**Comparing change in volume per atom and distance to the site's neighbours across point defects in crystals that contain sulfur**

The table gives calculated values for 12 point defects in crystals that contain sulfur. It shows the change in volume per atom and distance to the site's neighbours. We used MACE-MPA-0 in MACE for all of them.

```
crystal,crystal structure,defect,change in volume (%),mean distance to neighbours (Å)
CdAg2SnSeS3,Cm,16.7% Cl,3.8,3.057
SiS2,I-42d,"Cu-doped, cell of 24 atoms",3.1,2.222
CdCuAgSiS4,I-4,"Sb-doped, cell of 32 atoms",2.3,2.628
AgCSN,Pnnm,25% Se,2.2,1.824
Ti3SeS2,P-6m2,"Hf-doped, cell of 24 atoms",1.4,2.597
Zn5Cd3S8,P3m1,4.17% Cl,1.0,2.729
Zn5Hg3S8,P3m1,"Pb-doped, cell of 48 atoms",0.9,2.767
CdS,rock salt,6.25% Sb,0.8,2.760
NbAu3Se3S,R3m,"Mo-doped, cell of 32 atoms",0.6,2.419
ZnS,P6_3mc,16.7% P,0.0,2.356
In2HgS4,I4_1/amd,"Ge-doped, cell of 28 atoms",-1.1,2.558
Mg3Pb4Se4S3,R3m,25% Sn,-1.2,2.990
```

We see no clear link between the distance to the site's neighbours and the change in volume per atom here. CdAg2SnSeS3 with 16.7% Cl has the largest distance to the site's neighbours in the table, at 3.057 Å. AgCSN with 25% Se has the smallest distance to the site's neighbours, at 1.824 Å. Of the crystals in the table, 4 contain cadmium. On average, their distance to the site's neighbours is 2.793 Å. For the remaining ones it is 2.467 Å.